Band gaps of crystals that contain fluorine from calculation

For 8 crystals that contain fluorine, the band gaps were calculated with r2SCAN+rVV10 using VASP 6.6.1 and are given below. The geometries were taken from an earlier relaxation with PBE. Only the chemical formula is needed for the mean atomic mass, so it is not a result of the calculations.

```
crystal             band gap (eV)  mean atomic mass (u)
MgPdF4 (Cmmm)                 0.0                  34.5
PdF2 (P4_2/mnm)               0.0                  48.1
GaCuF4 (R-3m)                 0.0                  34.9
LiCuF2 (P4/mmm)               0.0                  27.1
Al3Cu3N2F6 (P-4m2)            0.3                  29.5
Cd2SnF6 (Cmcm)                2.6                  50.8
Cs2HF (R-3m)                  3.5                  71.5
BaSrF4 (R-3m)                 6.9                  50.2
```

The band gap and the mean atomic mass tend to rise together: a larger band gap usually comes with a higher mean atomic mass. Al3Cu3N2F6 does not follow this tendency: its band gap is larger than that of PdF2 (0.3 eV compared with 0.0 eV), yet its mean atomic mass is lower (29.5 u compared with 48.1 u).